# Density, maximum zone-centre phonon frequency without LO shift and minimum optical phonon frequency across a set of crystals of space group P2_1/c

This table collects calculated values for 10 crystals of space group P2_1/c. The properties shown are density, maximum zone-centre phonon frequency without LO shift and minimum optical phonon frequency, and every value comes from PET-MAD-S 1.6 calculations in UPET.

| crystal | density (g/cm³) | max. phonon at Γ, no LO shift (cm⁻¹) | min. optical phonon at Γ (cm⁻¹) |
|---|---|---|---|
| RuSb4 | 7.7 | 210 | 70.66 |
| HfSe2 | 7.9 | 250 | 37.60 |
| RuAs4 | 7.0 | 278 | 107.57 |
| HfS2 | 6.6 | 414 | 62.98 |
| BaBeS4 | 3.5 | 455 | -285.90 |
| HfO2 | 10.1 | 770 | 102.35 |
| LiNbO3 | 4.1 | 871 | 65.15 |
| BeCuN | 4.8 | 954 | 79.31 |
| LiScN2Cl2 | 2.0 | 1836 | -114.63 |
| LiScI2N2 | 3.3 | 1885 | -114.26 |

- Comparing any two crystals in the table, the one with the higher maximum zone-centre phonon frequency without LO shift will usually have the lower density. This is a general pattern rather than a rule without exceptions.
- We can see an exception when we compare HfO2 with RuAs4. HfO2 has the higher maximum zone-centre phonon frequency without LO shift (770 cm⁻¹ against 278 cm⁻¹), and yet its density of 10.1 g/cm³ is higher than the 7.0 g/cm³ of RuAs4.
- A second exception appears when we compare BeCuN with BaBeS4. The maximum zone-centre phonon frequency without LO shift of BeCuN is 954 cm⁻¹, against 455 cm⁻¹ for BaBeS4, yet its density of 4.8 g/cm³ is higher than the 3.5 g/cm³ of BaBeS4.
- The crystal with the highest density is HfO2 (10.1 g/cm³), and the one with the lowest density is LiScN2Cl2 (2.0 g/cm³).

In this table, a negative phonon frequency is how an imaginary frequency is written. An imaginary frequency tells us that the structure is not stable in this form.